The maximum shift of a host atom and gap between filled and empty levels of point defects in crystals that contain silicon

Here are 14 point defects in crystals that contain silicon, each with its maximum shift of a host atom and gap between filled and empty levels. None of these numbers is measured. They come from PBE calculations that I ran in VASP.

| crystal | crystal structure | defect | max. shift of a host atom (Å) | gap between filled and empty levels (eV) |
|---|---|---|---|---|
| Si5Sn | P31m | Si-on-Sn antisite, cell of 36 atoms | 0.2 | 0.33 |
| ZrPtSi | Pnma | Pt-on-Zr antisite, cell of 24 atoms | 0.1 | 0.00 |
| SnSiO4 | C222_1 | Si vacancy, cell of 23 atoms | 0.8 | 1.07 |
| Co4Si3Ge | R3 | Si-on-Co antisite (next to 6 Co, 1 Ge and 6 Si), cell of 32 atoms | 0.2 | 0.00 |
| Si | diamond | H interstitial, cell of 33 atoms | 0.4 | 0.00 |
| Si4PbC5 | R3m | Pb-on-Si antisite (site 4 of 4), cell of 30 atoms | 0.3 | 0.30 |
| SiO2 | Pbcn | Si vacancy, cell of 23 atoms | 0.2 | 0.00 |
| Si2CO6 | C2 | Si interstitial, cell of 37 atoms | 0.9 | 2.31 |
| Si2GeO6 | C2 | O vacancy (site 3 of 3), cell of 35 atoms | 0.6 | 4.12 |
| Si5PbC6 | P3m1 | O interstitial, cell of 37 atoms | 0.8 | 0.10 |
| YScSi2O7 | C2 | O interstitial, cell of 34 atoms | 0.9 | 3.37 |
| SiSn3O8 | Cmmm | O vacancy (next to 1 Si), cell of 23 atoms | 0.6 | 1.79 |
| SiGe2SnO8 | Cmm2 | O vacancy (next to 1 Ge, 1 Si and 1 Sn), cell of 23 atoms | 0.3 | 1.59 |
| Si3Ge3N8 | R3 | Ge vacancy, cell of 27 atoms | 0.1 | 0.00 |

The 7 crystals that contain oxygen average 2.04 eV in gap between filled and empty levels. The remaining ones average 0.10 eV. Crystals with a larger gap between filled and empty levels mostly turn out to have a larger maximum shift of a host atom as well. The rule does not hold for the Si-on-Sn antisite in Si5Sn compared with the H interstitial in Si. Its gap between filled and empty levels is larger (0.33 eV versus 0.00 eV), but its maximum shift of a host atom is smaller (0.2 Å versus 0.4 Å).